Crystals that contain iodine, calculated elastic constant C12, mean nearest-neighbour distance and shear modulus

Listed below are 7 crystals that contain iodine with their elastic constant C12, mean nearest-neighbour distance and shear modulus, as computed with PBEsol in GPAW 26.7.0.

```
crystal	C12 (GPa)	mean nearest-neighbour distance (Å)	shear modulus (GPa)
CsRbCa2I6 (P4/mmm)	6.6	3.2900	8.4
CuI (zinc blende)	42.4	2.5868	15.8
RbPbI3 (cubic perovskite)	4.2	3.3845	7.0
RbGeI3 (cubic perovskite)	6.9	3.1680	11.9
Cs2TeI6 (Fm-3m)	8.9	3.1930	6.0
RbSnI3 (cubic perovskite)	4.4	3.3280	7.5
MgScSe2I (I-4m2)	29.3	2.6487	12.9
```

CuI has the highest shear modulus in the table, 15.8 GPa. The lowest value, 6.0 GPa, belongs to Cs2TeI6. A larger mean nearest-neighbour distance tends to accompany a lower shear modulus, though not in every case. RbSnI3 and Cs2TeI6 are one exception. RbSnI3 has the larger mean nearest-neighbour distance of the two, 3.3280 Å compared with 3.1930 Å, while its shear modulus, 7.5 GPa, is higher than that of Cs2TeI6, 6.0 GPa.